# Calculated c-axis lattice thermal conductivity at 300 K and minimum direct gap of crystals that contain selenium

Calculations with PBEsol in VASP have now been completed for 10 crystals that contain selenium, and the table presents the resulting c-axis lattice thermal conductivity at 300 K and minimum direct gap.

```
crystal     structure  c-axis lattice thermal conductivity at 300 K (W/(m K))  minimum direct gap (eV)
ZnHgSeS           R3m                                                    2.14                    0.171
MgPb2Se3        P-3m1                                                    1.38                    0.429
MgCd2Se3        I-4m2                                                    4.23                    1.076
Zn2BeTeSe2       P3m1                                                   14.53                    1.326
Zn5CdSe2S4       P3m1                                                    6.77                    1.330
YTlSe2           R-3m                                                    1.29                    1.736
CsLaSe2          R-3m                                                    1.36                    2.318
KLaSe2           R-3m                                                    1.50                    2.503
Mg2SeS           R-3m                                                    5.76                    2.654
Sr2CaSe3        P-3m1                                                    7.74                    2.664
```

The c-axis lattice thermal conductivity at 300 K ranges from 1.29 W/(m K) for YTlSe2 to 14.53 W/(m K) for Zn2BeTeSe2. For these crystals, c-axis lattice thermal conductivity at 300 K and minimum direct gap appear to vary independently of each other.